The table below lists bulk modulus, volume per atom and band gap for 6 crystals that contain cadmium, calculated with PBE in Quantum ESPRESSO. The mean atomic mass is not a calculated result. It follows directly from the formula.

| crystal | bulk modulus (GPa) | mean atomic mass (u) | volume per atom (Å³) | band gap (eV) |
|---|---|---|---|---|
| LiCd (P4/mmm) | 31.09 | 59.67 | 18.43 | 0.000 |
| MgCd3O4 (Pm-3m) | 128.26 | 53.19 | 12.90 | 0.000 |
| Ti3CdC (Pm-3m) | 145.76 | 53.60 | 15.24 | 0.000 |
| In2Cd (antifluorite) | 31.61 | 114.02 | 28.68 | 0.000 |
| LiCdPO4 (I-4) | 57.78 | 30.62 | 13.71 | 3.206 |
| Sr3CdF8 (Pm-3m) | 70.57 | 43.94 | 15.98 | 4.745 |

In most pairs of crystals, the one with the higher mean atomic mass also has the larger volume per atom. MgCd3O4 and LiCdPO4 go against this tendency. MgCd3O4 has the higher mean atomic mass (53.19 u against 30.62 u), yet its volume per atom is smaller (12.90 Å³ against 13.71 Å³). The largest volume per atom in the table belongs to In2Cd (28.68 Å³), the smallest to MgCd3O4 (12.90 Å³).